## Table of ionisation energy, surface energy and mean nearest-neighbour distance for films with (001) faces

For 7 films with (001) faces, the ionisation energy, surface energy and mean nearest-neighbour distance were calculated with optB88-vdW, using CP2K 2026.2, and are collected in the table.

| crystal | crystal structure | film | ionisation energy (eV) | surface energy (J/m²) | mean nearest-neighbour distance (Å) |
|---|---|---|---|---|---|
| TlBr(001) | rock salt | 16.9 Å | 5.5 | 0.2 | 3.29 |
| CsI3(001) | Pnma | 10.1 Å | 6.1 | 0.2 | 3.20 |
| PbSe(001) | rock salt | 9.3 Å | 4.7 | 0.4 | 3.05 |
| KVSe2(001) | C2/c | 7.8 Å | 4.3 | 0.8 | 2.56 |
| HfO2(001) | P2_1/c | 10.3 Å | 7.3 | 1.9 | 2.00 |
| ZrTiO4(001) | P2_12_12 | 11.4 Å | 4.8 | 2.6 | 1.96 |
| ZnWO4(001) | P2/c | 9.9 Å | 8.1 | 1.2 | 1.84 |

In general, the surface energy is lower where the mean nearest-neighbour distance is larger. Not all crystals follow this pattern. For HfO2(001), the mean nearest-neighbour distance is 2.00 Å and thus larger than the 1.84 Å of ZnWO4(001), while the surface energy of HfO2(001) (1.9 J/m²) is higher than that of ZnWO4(001) (1.2 J/m²). The mean nearest-neighbour distance is largest for TlBr(001) and smallest for ZnWO4(001), with values of 3.29 Å and 1.84 Å respectively.